# Table of crystals that contain potassium with their formation energy, mean nearest-neighbour distance, density and band gap

Each row of the table belongs to one of 9 crystals that contain potassium and shows its formation energy, mean nearest-neighbour distance, density and band gap, as the unnamed code calculates them with PBEsol.

| crystal | formation energy (eV/atom) | mean nearest-neighbour distance (Å) | density (g/cm³) | band gap (eV) |
|---|---|---|---|---|
| KLuTe2 (R-3m) | -1.3154 | 3.1270 | 5.9 | 1.1 |
| KDyTe2 (R-3m) | -1.3584 | 3.1727 | 5.5 | 0.0 |
| KGdTe2 (R-3m) | -1.3998 | 3.1880 | 5.4 | 0.7 |
| K2BiSbO4 (C2) | -1.4792 | 2.1961 | 5.3 | 1.7 |
| RbKNb2O6 (I4mm) | -2.5637 | 2.0972 | 5.1 | 1.5 |
| K2TaNbO6 (Fm-3m) | -2.6658 | 2.1581 | 5.9 | 1.8 |
| K2TaNbO6 (P4/mmm) | -2.6659 | 2.1568 | 5.9 | 1.6 |
| K2TaNbO6 (R3m) | -2.6669 | 2.1000 | 5.8 | 2.1 |
| K2TaNbO6 (Cm) | -2.6682 | 2.0960 | 5.8 | 2.1 |

The formation energy and the band gap tend to move in opposite directions: a higher formation energy usually comes with a smaller band gap. KLuTe2 runs against this tendency: its formation energy is higher than that of KDyTe2 (-1.3154 eV/atom against -1.3584 eV/atom), yet its band gap is larger (1.1 eV against 0.0 eV). The 3 crystals that contain tellurium have a mean band gap of 0.6 eV, the others a mean of 1.8 eV. Measured band gaps are usually larger than those that PBEsol gives. Calculations of this kind do not show whether all of these crystals can be made, and some of them exist only on paper.